# The Young's modulus and Debye temperature of crystals of three elements

The table covers 17 crystals of three elements. Its columns give the Young's modulus and Debye temperature. Every value comes from a calculation with MACE-MPA-0 in MACE 0.3.16.

```
crystal          structure  Young's modulus (GPa)  elastic Debye temperature (K)
Cs3CuGe4              Pmmn                     21                          138.9
SnPb3Te4             Pm-3m                     52                          168.5
Mn3CdSe4              P3m1                     36                          192.0
CaZn10Cd            P6/mmm                     49                          217.5
Na4PbO3                 Cc                     32                          224.3
Fe2PdPt             P4/mmm                    206                          349.9
ThHf2O6               C2/m                    158                          361.1
Fe3Ni2Pt              Cmmm                    198                          381.2
Hf5InN6               C2/m                    260                          406.3
Co2NiPt               Cmmm                    295                          436.3
ScTaO4                P2/c                    182                          467.2
Ca3ZnO4               R-3m                    119                          475.7
Ga2In3N5              R-3m                    228                          490.5
BaTiO3    cubic perovskite                    261                          590.3
Al2PN                 P3m1                    141                          602.2
TaVC2                 P2/m                    457                          638.7
FeCoB2                  Cc                    378                          757.8
```

In Young's modulus, TaVC2 leads the table with 457 GPa. Cs3CuGe4 comes last with 21 GPa. Where the Young's modulus is higher, the Debye temperature is mostly higher too. Hf5InN6 is an exception. Its Young's modulus is higher than that of Al2PN, 260 GPa against 141 GPa. Yet its Debye temperature is lower, 406.3 K against 602.2 K.